## Computed minimum direct gaps for crystals that contain silicon

I calculated the minimum direct gaps of 14 crystals that contain silicon with PBEsol in GPAW, and the table below lists the results. I took the mean atomic mass from the formula, not from the calculations.

| crystal | structure | mean atomic mass (u) | minimum direct gap (eV) |
|---|---|---|---|
| Si3N4 | Fd-3m | 20.0 | 3.3 |
| Si5GeN8 | Cc | 23.2 | 4.2 |
| HfSi5N8 | I-4 | 30.8 | 3.4 |
| ZrSiGe2O8 | C2 | 32.7 | 4.5 |
| ZrSiGe2O6 | P4/mmm | 36.1 | 1.2 |
| ZrHfSi2O8 | P-4m2 | 37.8 | 3.4 |
| Mg4Hf2SiGeN8 | P1 | 41.7 | 2.9 |
| CsLaSi2O6 | P4/mmm | 42.4 | 1.6 |
| Zr5SiN8 | R-3m | 42.6 | 0.8 |
| BeSiAs2 | I-42d | 46.7 | 0.9 |
| SiGePbN4 | I2_12_12_1 | 52.0 | 0.6 |
| Si3GeSn | Cm | 55.1 | 0.5 |
| Na2Si2Se5 | Cmcm | 55.2 | 2.5 |
| Si5GeSn2 | Cmm2 | 56.3 | 0.2 |

Of all rows, ZrSiGe2O8 shows the largest minimum direct gap, at 4.5 eV. The smallest minimum direct gap belongs to Si5GeSn2, at 0.2 eV. Crystals with a larger minimum direct gap mostly have a lower mean atomic mass, though not in every case.

One exception is Na2Si2Se5: its minimum direct gap is larger than that of Zr5SiN8 (2.5 eV against 0.8 eV), yet its mean atomic mass is higher (55.2 u against 42.6 u). Mean minimum direct gap: 3.2 eV over the 3 crystals that contain hafnium, 1.8 eV over all others.